# Table of longitudinal speed of sound, Young's modulus and linear thermal expansion coefficient at 300 K for a set of crystals of space group I-4m2

This report covers 12 crystals of space group I-4m2. Their longitudinal speed of sound, Young's modulus and linear thermal expansion coefficient at 300 K were obtained from PBEsol calculations carried out in VASP and are given in the following table.

```
crystal     longitudinal speed of sound (km/s)  Young's modulus (GPa)  linear thermal expansion at 300 K (×10⁻⁶/K)
GaIn2Sb2P                                 4.03                     69                                         5.57
Ga2InAs3                                  4.51                     89                                         5.97
MgCd2Te3                                  3.33                     36                                         4.93
GaIn2As3                                  4.25                     77                                         5.59
Lu2VAsO8                                  5.84                    156                                         3.89
In3AsP2                                   4.51                     78                                         4.74
AlGa2As3                                  5.15                    105                                         5.44
Si5Sn                                     6.77                    125                                         2.94
Al2GaAs3                                  5.45                    102                                         4.64
ZnHg2Te3                                  3.02                     44                                         6.94
AlIn2Sb2As                                4.00                     64                                         4.77
TiSi2C3                                   9.44                    216                                         2.33
```

- Where the linear thermal expansion coefficient at 300 K is larger, the longitudinal speed of sound is usually lower.
- The comparison of Ga2InAs3 with MgCd2Te3 runs against this tendency. Although the linear thermal expansion coefficient at 300 K of Ga2InAs3 is larger, at 5.97 ×10⁻⁶/K compared with 4.93 ×10⁻⁶/K, its longitudinal speed of sound of 4.51 km/s is higher than the 3.33 km/s of MgCd2Te3.
- A further exception is found for GaIn2As3 and AlIn2Sb2As. The linear thermal expansion coefficient at 300 K of GaIn2As3 is larger (5.59 ×10⁻⁶/K against 4.77 ×10⁻⁶/K), yet its longitudinal speed of sound is higher than that of AlIn2Sb2As (4.25 km/s against 4.00 km/s).
- Among all entries, the linear thermal expansion coefficient at 300 K is largest for ZnHg2Te3, with 6.94 ×10⁻⁶/K, and smallest for TiSi2C3, with 2.33 ×10⁻⁶/K.